For 10 crystals of space group I4/m, the table gives the lattice parameter a, formation energy and electronic permittivity that the unnamed code yields at the r2SCAN level.

```
crystal    a (Å)  formation energy (eV/atom)  electronic relative permittivity
Sr4CaO5    8.045                     -3.0081                             3.523
Ba4CaO5    8.534                     -2.7940                             3.874
Ca2ZnWO6   5.456                     -2.6655                             4.494
Sr2ZrTiO6  5.642                     -3.5141                             4.841
In2TeS4    7.420                     -0.5225                             6.943
Al2TeSe4   7.691                     -0.7262                             7.581
Sc4InN5    7.170                     -1.7188                             8.716
Tl2TeS4    7.457                     -0.1299                             8.962
Al2Te5     8.203                     -0.4017                            10.286
Ga2Te5     8.148                     -0.2989                            12.084
```

At 12.084, the electronic permittivity of Ga2Te5 exceeds that of every other crystal here, and at 3.523, the electronic permittivity of Sr4CaO5 falls below all the rest. A higher electronic permittivity tends to go with a higher formation energy in this set. One exception involves Sr2ZrTiO6 and Ba4CaO5. The electronic permittivity of Sr2ZrTiO6 is higher (4.841 against 3.874), but its formation energy is lower (-3.5141 eV/atom against -2.7940 eV/atom).